Calculated densities of states near the Fermi level of crystals that contain tellurium

This table gives the densities of states near the Fermi level of 12 crystals that contain tellurium as calculated with LDA in FLEUR. Before these calculations, the crystal structures had been relaxed with r2SCAN+rVV10. No calculation enters the mean atomic mass, which follows from the composition given by each formula.

| crystal | mean atomic mass (u) | DOS within 0.2 eV of the Fermi level (states/eV per atom) |
|---|---|---|
| VTe2 (CdI2 type) | 102.0 | 0.879 |
| Nb4Te3 (R-3m) | 107.8 | 1.043 |
| PtMoTe4 (P-6m2) | 133.6 | 0.468 |
| MnGeTe3 (R-3) | 102.1 | 0.532 |
| PtTe2 (CdI2 type) | 150.1 | 0.428 |
| MoTe2 (CdI2 type) | 117.0 | 0.403 |
| PtMoTe4 (C2/m) | 133.6 | 0.503 |
| NbTeSe (P6_3mc) | 99.8 | 1.024 |
| SnBiSbTe4 (R3m) | 137.1 | 0.232 |
| NbMoTe4 (P-6m2) | 116.5 | 0.584 |
| Hf2Te3Se (P3m1) | 136.5 | 0.265 |
| TiMoTe4 (P-6m2) | 109.0 | 0.364 |

In most pairs of crystals, the one with the higher density of states near the Fermi level has the lower mean atomic mass. The tendency does not hold for PtMoTe4 (C2/m) compared with TiMoTe4. With 0.503 states/eV per atom its density of states near the Fermi level is higher than the 0.364 states/eV per atom of TiMoTe4, while its mean atomic mass of 133.6 u is higher than 109.0 u. The tendency is broken by Nb4Te3 and VTe2 as well. Here the higher density of states near the Fermi level belongs to Nb4Te3, 1.043 states/eV per atom as opposed to 0.879 states/eV per atom, whereas the mean atomic mass is higher for Nb4Te3 (107.8 u) than for VTe2 (102.0 u).